# Crystals of space group P4/mmm that contain arsenic: density, density of states near the Fermi level and lattice parameter a

I calculated the density, density of states near the Fermi level and lattice parameter a of 6 crystals of space group P4/mmm that contain arsenic with TPSS, running VASP, and set out the values in the table below. Note that only the mean atomic mass is not calculated here: it is determined by the formula.

| crystal | mean atomic mass (u) | density (g/cm³) | DOS within 0.2 eV of the Fermi level (states/eV per atom) | a (Å) |
|---|---|---|---|---|
| Li5ZrAs2N | 32.20 | 3.47 | 0.097 | 5.672 |
| BaTaAsO2 | 85.04 | 7.79 | 0.191 | 4.216 |
| Li5MoAs2N | 32.72 | 3.97 | 0.396 | 5.557 |
| Li5TiAs2N | 27.38 | 3.28 | 0.143 | 5.564 |
| Al2SbAs | 62.66 | 4.92 | 0.520 | 3.916 |
| Li5HfAs2N | 41.89 | 4.62 | 0.096 | 5.638 |

The largest lattice parameter a in the table belongs to Li5ZrAs2N and the smallest to Al2SbAs. By and large, lattice parameter a and density of states near the Fermi level run against each other in this table. Consider Li5ZrAs2N and Li5HfAs2N. The lattice parameter a is 5.672 Å for Li5ZrAs2N and 5.638 Å for Li5HfAs2N, so Li5ZrAs2N has the larger lattice parameter a. Its density of states near the Fermi level, however, is higher: 0.097 states/eV per atom, as against 0.096 states/eV per atom. With a lattice parameter a of 5.557 Å, Li5MoAs2N is very close to Li5TiAs2N at 5.564 Å. The density of states near the Fermi level, on the other hand, is 0.396 states/eV per atom for Li5MoAs2N and 0.143 states/eV per atom for Li5TiAs2N. Stepping down the group in Li5TiAs2N 5.564 Å, Li5ZrAs2N 5.672 Å, Li5HfAs2N 5.638 Å does not change the lattice parameter a in a uniform direction.